Exercise: maximum shift of a host atom and defect formation energy for copper interstitials

We look at 18 copper interstitials. The table gives their maximum shift of a host atom and defect formation energy. The values were calculated in VASP 6.6.1 with PBEsol.

```
crystal      crystal structure                             defect  max. shift of a host atom (Å)  defect formation energy (eV)
Ga2Cd3O6                   R3m  Cu interstitial, cell of 34 atoms                           1.98                          0.15
RbH                  rock salt  Cu interstitial, cell of 33 atoms                           0.88                          1.63
NaInO2                    R-3m  Cu interstitial, cell of 29 atoms                           0.71                          3.78
Ge3N4                   P6_3/m  Cu interstitial, cell of 29 atoms                           0.42                          3.15
Ge2BiSb3Te8                 Pm  Cu interstitial, cell of 29 atoms                           0.38                          0.51
Si7Sn                     Cmm2  Cu interstitial, cell of 25 atoms                           0.34                          1.03
PbS                  rock salt  Cu interstitial, cell of 33 atoms                           0.31                          1.13
ZrHf3O8                   Pmm2  Cu interstitial, cell of 25 atoms                           0.20                          5.65
Si9GeC2                     Pm  Cu interstitial, cell of 25 atoms                           0.20                          1.48
LiLu4AlSe8               F-43m  Cu interstitial, cell of 29 atoms                           0.19                          0.82
SiSnC2                  P6_3mc  Cu interstitial, cell of 33 atoms                           0.12                          3.98
In2AsP                   P-4m2  Cu interstitial, cell of 33 atoms                           0.10                          1.52
Si5Ge2                    Imm2  Cu interstitial, cell of 29 atoms                           0.10                          1.15
BSb                zinc blende  Cu interstitial, cell of 33 atoms                           0.08                          2.54
Si9Ge                      R3m  Cu interstitial, cell of 31 atoms                           0.07                          1.32
B2Te5                     I4/m  Cu interstitial, cell of 29 atoms                           0.07                          0.66
WO3                     P4/nmm  Cu interstitial, cell of 33 atoms                           0.06                          1.44
Al3AsP2                   P3m1  Cu interstitial, cell of 25 atoms                           0.04                          1.52
```

The maximum shift of a host atom ranges from 0.04 Å for the Cu interstitial in Al3AsP2 to 1.98 Å for the Cu interstitial in Ga2Cd3O6. The maximum shift of a host atom and the defect formation energy show no clear relation in this table. Take the 4 crystals that contain oxygen. Their maximum shift of a host atom is 0.74 Å on average. The remaining crystals average 0.24 Å.